Crystals that contain titanium: densities of states near the Fermi level

For 9 crystals that contain titanium, the table gives the densities of states near the Fermi level as TPSS calculations in Quantum ESPRESSO 7.5 yield them. All calculations start from structures that r2SCAN had already relaxed. The formula alone determines the mean atomic mass, so this column is not a calculated result.

```
crystal     structure  DOS within 0.2 eV of the Fermi level (states/eV per atom)  mean atomic mass (u)
TiSi             Pnma                                                      0.297                  38.0
TiTaNb2Cu4       P4mm                                                      0.769                  83.6
TiS           WC type                                                      0.171                  40.0
Ti2IrSi2       P4/mbm                                                      0.512                  68.8
ZrTi2MoSi4       C2/m                                                      0.537                  49.4
ZrHfTi2N4        Cmmm                                                      0.418                  52.7
Ti3Nb3C4        P-3m1                                                      0.442                  47.0
Ti2PdSi2       P4/mbm                                                      0.506                  51.7
ZrTiSi2        Pmc2_1                                                      0.295                  48.8
```

Crystals with a higher density of states near the Fermi level tend to have a higher mean atomic mass as well. One exception involves ZrTi2MoSi4 and ZrHfTi2N4. Although ZrTi2MoSi4 has the higher density of states near the Fermi level, with 0.537 states/eV per atom against 0.418 states/eV per atom, its mean atomic mass of 49.4 u is lower than that of ZrHfTi2N4, 52.7 u. TiS has the lowest density of states near the Fermi level of the set and TiTaNb2Cu4 the highest, with 0.171 states/eV per atom and 0.769 states/eV per atom.